The ionisation energy, band gap and electron affinity of films that contain aluminium

Here we collect the ionisation energy, band gap and electron affinity of 8 films that contain aluminium. Every value was calculated with HSE06, using VASP. All calculations start from crystal structures relaxed with PBEsol.

```
crystal            crystal structure    film  ionisation energy (eV)  band gap (eV)  electron affinity (eV)
Al5InP6(010)                      Cm  11.7 Å                    6.14            1.9                   4.228
AlInP2(11-20)                   P3m1   6.0 Å                    6.02            1.8                   4.206
Al2InP3(010)                    Imm2   5.9 Å                    6.00            1.0                   5.020
Al2PN(11-20)                    P3m1   6.9 Å                    5.80            2.4                   3.397
AlGa4As3P2(11-20)                R3m   7.9 Å                    5.60            1.7                   3.862
AlGaSbAs(11-20)                  R3m   8.4 Å                    5.29            1.4                   3.847
Al2B2SbAs3(010)                   Cm   9.3 Å                    5.26            1.1                   4.160
ScAlN2(11-20)                   P3m1   8.3 Å                    4.93            3.1                   1.802
```

A larger electron affinity mostly goes with a higher ionisation energy here, although the trend is not strict. Al2B2SbAs3(010) goes against this: its electron affinity is larger than that of Al2PN(11-20) (4.160 eV against 3.397 eV), yet its ionisation energy is lower (5.26 eV against 5.80 eV). The mean ionisation energy is 5.91 eV among the 5 crystals that contain phosphorus, compared with 5.16 eV among the rest.